**Overview of effective electron mass, effective hole mass and formation energy in crystals of three elements**

The values below are effective electron mass, effective hole mass and formation energy of 14 crystals of three elements, computed with PBE as implemented in VASP 6.6.1.

\begin{tabular}{lrrr}
\hline
crystal & electron mass (mₑ) & hole mass (mₑ) & formation energy (eV/atom) \\
\hline
Si3Ge3N8 (Imm2) & 0.376 & 0.766 & -0.4075 \\
LiAlTe2 (R3m) & 0.140 & 0.499 & -0.6161 \\
AlGa2N3 (P6\_3mc) & 0.205 & 0.558 & -0.7742 \\
Al5Sb3As2 (R3m) & 0.090 & 0.199 & -0.2585 \\
Zn6SeS5 (P3m1) & 0.155 & 0.416 & -0.7803 \\
La4Hf3O12 (R-3) & 1.978 & 1.186 & -3.5425 \\
CsAu3O2 (P-3m1) & 1.415 & 0.646 & -0.4546 \\
CsMgCl3 (P6\_3/mmc) & 0.384 & 2.320 & -1.9970 \\
ScNbO4 (Pc) & 2.097 & 2.301 & -2.9884 \\
AlInS3 (R-3) & 0.126 & 0.720 & -0.7642 \\
GeSn3O8 (P2/m) & 0.164 & 1.523 & -1.6036 \\
RbBiO2 (R-3m) & 0.343 & 1.914 & -1.2546 \\
BaPb3Se4 (Pm-3m) & 0.142 & 0.173 & -0.9260 \\
K5NaSe3 (P-62m) & 0.264 & 1.580 & -0.9346 \\
\hline
\end{tabular}

Where the formation energy is higher, the effective hole mass is usually smaller. Compare Si3Ge3N8 and BaPb3Se4: the formation energy is -0.4075 eV/atom for Si3Ge3N8 and -0.9260 eV/atom for BaPb3Se4, yet the effective hole mass of Si3Ge3N8, 0.766 mₑ, is larger than that of BaPb3Se4, 0.173 mₑ. A further exception is CsAu3O2, which has a higher formation energy than Zn6SeS5 (-0.4546 eV/atom against -0.7803 eV/atom) but a larger effective hole mass (0.646 mₑ against 0.416 mₑ).